**Crystals that contain barium: computed minimum direct gaps**

The table below covers 12 crystals that contain barium. Its columns give the minimum direct gaps. None of these values was measured. They come from LDA calculations in Quantum ESPRESSO 7.5. The column for mean atomic mass needs no calculation. The formula gives it directly.

```
crystal                    mean atomic mass (u)  minimum direct gap (eV)
Ba2TiSi2O8 (P4bm)                          39.0                    4.124
BaCaZr2O6 (Pm)                             45.6                    3.385
BaSrZr2O6 (P4/mmm)                         50.3                    3.455
BaSrZr2O6 (Fm-3m)                          50.3                    3.247
Ba2ZrTiO6 (Amm2)                           51.0                    2.992
Ba6Na2BiAsO12 (R-3)                        61.2                    2.078
BaZrS3 (cubic perovskite)                  64.9                    0.638
Ba3ZrHf2O9 (P4/mmm)                        66.9                    3.494
BaZrSeO2 (P4/mmm)                          67.9                    1.869
BaCd2P2 (P-3m1)                            84.8                    0.785
CsBa2PBr2 (P-6m2)                          99.7                    1.173
BaBeTe2 (P3m1)                            100.4                    1.018
```

Compare the minimum direct gap with the mean atomic mass. On the whole, a larger minimum direct gap comes with a lower mean atomic mass. Ba3ZrHf2O9 and BaSrZr2O6 (Fm-3m) break the pattern. Ba3ZrHf2O9 has the larger minimum direct gap, at 3.494 eV against 3.247 eV. Its mean atomic mass, 66.9 u, is higher than the 50.3 u of BaSrZr2O6 (Fm-3m). Among the crystals that contain oxygen, 8 in all, the mean minimum direct gap is 3.080 eV. Among the others it is 0.903 eV.